## Distance to the site's neighbours, change in volume per atom and maximum gap near the Fermi level for a set of point defects in crystals that contain oxygen

We calculated the distance to the site's neighbours, change in volume per atom and maximum gap near the Fermi level for 12 point defects in crystals that contain oxygen and collected the results in the table below. The method was PBE, and the program was VASP 6.6.1.

| crystal | crystal structure | defect | mean distance to neighbours (Å) | change in volume (%) | max. gap near the Fermi level (eV) |
|---|---|---|---|---|---|
| CoCO3 | R-3c | 25% Cu | 2.17 | 0.3 | 0.9 |
| MgZnO2 | C2/m | Al-doped, cell of 36 atoms | 1.99 | 0.7 | 2.3 |
| Mg2Zn3O5 | R3m | Ga-doped, cell of 30 atoms | 1.92 | 0.8 | 0.9 |
| Mg2B2O5 | P-1 | 5% N | 1.41 | 0.8 | 3.4 |
| LiCuO | I4/mmm | Zn-doped, cell of 36 atoms | 2.35 | 1.3 | 0.8 |
| TaAlPb2O6 | Pmm2 | 8.33% F | 2.15 | 1.6 | 1.9 |
| LiO | P6_3/mmc | F-doped, cell of 32 atoms | 1.97 | 2.2 | 2.1 |
| TiO2 | P2_1/c | 25% Nb | 2.06 | 2.5 | 2.2 |
| AlGaCu2O4 | P-6m2 | 16.7% Cd | 2.27 | 3.2 | 0.9 |
| NaCoO2 | P6_3/mmc | 12.5% Pb | 2.46 | 4.2 | 0.6 |
| ZnIn2GeO6 | R-3 | Bi-doped, cell of 40 atoms | 2.20 | 6.1 | 1.0 |
| Li2NbBiO6 | R-3 | 16.7% P | 2.41 | 36.1 | 0.5 |

The maximum gap near the Fermi level was largest for Mg2B2O5 with 5% N at 3.4 eV and smallest for Li2NbBiO6 with 16.7% P at 0.5 eV. As a rule, a larger maximum gap near the Fermi level went along with a smaller distance to the site's neighbours in this table. The rule was a tendency, and it had exceptions. The trend breaks for TaAlPb2O6 with 8.33% F and Ga-doped Mg2Zn3O5. Although the maximum gap near the Fermi level of TaAlPb2O6 with 8.33% F is larger (1.9 eV, compared with 0.9 eV for Ga-doped Mg2Zn3O5), the distance to the site's neighbours of TaAlPb2O6 with 8.33% F is larger (2.15 Å, compared with 1.92 Å). The mean maximum gap near the Fermi level was 2.2 eV for the 3 crystals that contain magnesium and 1.2 eV for all the others.